**Comparing formation energy, Debye temperature and effective hole mass among crystals of space group R3m**

The table summarizes PBEsol results from VASP 6.6.1 for the formation energy, Debye temperature and effective hole mass of 16 crystals of space group R3m.

```
crystal      formation energy (eV/atom)  elastic Debye temperature (K)  hole mass (mₑ)
CsLiTaNbO6                      −2.5348                            306           1.663
ScInCdO4                        −2.1351                            350           2.141
Li3NbTeS3                       −1.0013                            166           1.755
MgZn2CdS4                       −0.8902                            297           0.497
RbClO3                          −0.8542                            223           3.114
KClO3                           −0.8466                            270           2.660
K2BrClO6                        −0.7968                            263           2.099
BaAsH                           −0.7481                            220           0.262
MgZnCd2Se4                      −0.7329                            209           0.230
Zn3CdSe2S2                      −0.6809                            271           0.263
Zn3Cd2Se2S3                     −0.6581                            255           0.283
TaCu3SeS3                       −0.5935                            266           0.697
VCu3SeS3                        −0.5934                            302           0.632
AlCdSbSe                        −0.3686                            230           0.151
Al3In2As3P2                     −0.3483                            338           0.218
Al4GaSb5                        −0.1107                            275           0.129
```

Among these crystals, RbClO3 has the largest effective hole mass at 3.114 mₑ, while Al4GaSb5 has the smallest at 0.129 mₑ. The effective hole mass and the formation energy tend to run counter to each other, with a larger effective hole mass generally accompanied by a lower formation energy. Not every crystal follows this pattern. Compare RbClO3 and CsLiTaNbO6, whose effective hole mass values are 3.114 mₑ and 1.663 mₑ, respectively. Although the effective hole mass of RbClO3 is larger, its formation energy (−0.8542 eV/atom) is higher than that of CsLiTaNbO6 (−2.5348 eV/atom). The 3 crystals that contain chlorine have a mean effective hole mass of 2.624 mₑ, compared with 0.686 mₑ for the rest.